For 10 crystals that contain zirconium, the volume per atom and Young's modulus were calculated with MACE-MPA-0+D3(BJ) using MACE, and the table gives the results. The mean atomic mass column is derived from each formula rather than computed.

```
crystal               volume per atom (Å³)  mean atomic mass (u)  Young's modulus (GPa)
ZrTiCl8 (P-1)                        27.14                  42.3                   18.5
Ba2Sr2Zr3HfO12 (P-1)                 14.54                  54.7                  209.1
ZrHfCl8 (P-1)                        28.11                  55.3                   18.6
ZrHfO4 (I-4m2)                       14.43                  55.6                   99.8
ZrSnS4 (P2/m)                        22.45                  56.4                   62.5
ZrHf2TiS8 (P2/m)                     21.17                  62.7                   65.4
ZrTiNi2Ge2 (P-4m2)                   15.56                  67.0                  195.3
ZrIN (Pmmn)                          23.76                  77.4                   81.9
ZrSe2 (CdI2 type)                    24.57                  83.1                   55.7
ZrHfTi2Se8 (Pm)                      21.24                  83.1                   81.2
```

In most pairs, the crystal with the larger volume per atom has the lower Young's modulus. ZrIN and ZrHf2TiS8 run against this tendency: ZrIN has the larger volume per atom (23.76 Å³ against 21.17 Å³), yet its Young's modulus is higher, 81.9 GPa against 65.4 GPa.